# Point defects in crystals that contain magnesium: change in volume per atom and gap between filled and empty levels

The table lists the change in volume per atom and gap between filled and empty levels of 9 point defects in crystals that contain magnesium, calculated with HSE06 in the unnamed code.

\begin{tabular}{lrrrr}
\hline
crystal & crystal structure & defect & change in volume (\%) & gap between filled and empty levels (eV) \\
\hline
MgPb5Se4S2 & C2/m & Sb-doped, cell of 48 atoms & -0.379 & 0.00 \\
MgBi2O6 & P4\_2/mnm & 25\% As & -6.767 & 1.19 \\
MgSiN2 & Pna2\_1 & 6.25\% Sb & 1.903 & 1.52 \\
MgHgS2 & Cm & Cd-doped, cell of 32 atoms & 0.764 & 1.95 \\
MgO & rock salt & 6.25\% Nb & 2.518 & 1.98 \\
MgSe & zinc blende & Te-doped, cell of 54 atoms & 0.938 & 3.42 \\
Mg2PN3 & Cmc2\_1 & As-doped, cell of 36 atoms & 6.268 & 3.78 \\
MgMoO4 & C2/m & Se-doped, cell of 48 atoms & 5.517 & 4.19 \\
MgAl2O4 & spinel & 3.12\% Se & 2.775 & 5.31 \\
\hline
\end{tabular}

As a rule, though not without exception, the crystals with a larger change in volume per atom also show a larger gap between filled and empty levels. As-doped Mg2PN3 and MgAl2O4 with 3.12% Se run against this tendency. The change in volume per atom of As-doped Mg2PN3 is larger (6.268 % against 2.775 %), yet its gap between filled and empty levels is smaller (3.78 eV against 5.31 eV). Among the crystals listed, As-doped Mg2PN3 has the largest change in volume per atom (6.268 %) and MgBi2O6 with 25% As the smallest (-6.767 %).